Below are 14 crystals that contain silicon. For each one, unnamed-code calculations at the PBEsol level give the minimum direct gap and width of the top valence band shown.

| crystal | structure | minimum direct gap (eV) | top valence band width (eV) |
|---|---|---|---|
| SiC | zinc blende | 4.45 | 4.75 |
| SiC | wurtzite | 3.86 | 3.93 |
| Mg2Si | Fm-3m | 1.87 | 2.71 |
| SiC | P6_3mc | 3.24 | 2.47 |
| SiC | Pm-3n | 1.96 | 2.21 |
| SiC | Pnma | 3.01 | 2.13 |
| Si3N4 | P6_3/m | 4.39 | 1.38 |
| ZnSiP2 | chalcopyrite | 1.16 | 1.30 |
| SiS2 | Ibam | 2.94 | 0.82 |
| SiSe2 | Ibam | 1.71 | 0.77 |
| Si3N4 | Fd-3m | 3.32 | 0.77 |
| SiO2 | P3_121 | 6.03 | 0.57 |
| SiO2 | P3_221 | 6.03 | 0.57 |
| Bi2SiO5 | Cmc2_1 | 2.73 | 0.53 |

This set of crystals shows no clear link between width of the top valence band and minimum direct gap. Split the table into the 3 crystals that contain oxygen and the rest. The mean minimum direct gap is 4.93 eV in the first group and 2.90 eV in the second.